## Computed mean nearest-neighbour distance and longitudinal speed of sound for crystals of space group C2/m that contain oxygen

For 7 crystals of space group C2/m that contain oxygen, the mean nearest-neighbour distance and longitudinal speed of sound were calculated with MACE-MPA-0+D3(BJ) using MACE 0.3.16, and the results are collected below.

| crystal | mean nearest-neighbour distance (Å) | longitudinal speed of sound (km/s) |
|---|---|---|
| MgTiO3 | 1.9049 | 8.2 |
| YAl2Cu3O6 | 1.8939 | 6.7 |
| Mg2Ge3O8 | 1.9062 | 6.7 |
| LiNbSO | 2.1803 | 6.3 |
| LuYO3 | 2.2198 | 5.4 |
| ScIn3Cu4O8 | 1.9266 | 5.4 |
| CdSnO3 | 2.0638 | 4.3 |

YAl2Cu3O6 sits at the bottom of the mean nearest-neighbour distance range with 1.8939 Å, and LuYO3 at the top with 2.2198 Å. A higher longitudinal speed of sound mostly goes with a smaller mean nearest-neighbour distance, though not in every case. LiNbSO runs against this trend: its longitudinal speed of sound is higher than that of ScIn3Cu4O8 (6.3 km/s against 5.4 km/s), yet its mean nearest-neighbour distance is larger (2.1803 Å against 1.9266 Å).